Fluorine interstitials in crystals that contain selenium: maximum shift of a host atom, density of states near the Fermi level and defect formation energy

For 6 fluorine interstitials in crystals that contain selenium, the maximum shift of a host atom, density of states near the Fermi level and defect formation energy were calculated with PBE+D3(BJ) using VASP. The results are given below.

| crystal | crystal structure | defect | max. shift of a host atom (Å) | DOS within 0.4 eV of the Fermi level (states/eV per atom) | defect formation energy (eV) |
|---|---|---|---|---|---|
| Hf2Te2SeS | P3m1 | F interstitial, cell of 25 atoms | 0.4 | 0.191 | −2.69 |
| NbMoSe2S2 | P3m1 | F interstitial, −0.8% biaxial strain in the (0001) plane, cell of 25 atoms | 1.2 | 0.211 | −0.42 |
| PtSe2 | CdI2 type | F interstitial, cell of 28 atoms | 0.2 | 0.234 | 0.05 |
| TaSnSe4 | P-3m1 | F interstitial, cell of 25 atoms | 0.4 | 0.286 | −1.58 |
| PtTeSe | P3m1 | F interstitial, cell of 28 atoms | 0.2 | 0.290 | −0.48 |
| TiSe2 | CdI2 type | F interstitial, cell of 28 atoms | 0.5 | 0.316 | −0.91 |

The density of states near the Fermi level ranges from 0.191 states/eV per atom for the F interstitial in Hf2Te2SeS to 0.316 states/eV per atom for the F interstitial in TiSe2. Sorting by the density of states near the Fermi level does not bring the maximum shift of a host atom into any recognizable order. The defects considered are neutral. Their energies are given relative to the pure elements as the source and sink of atoms.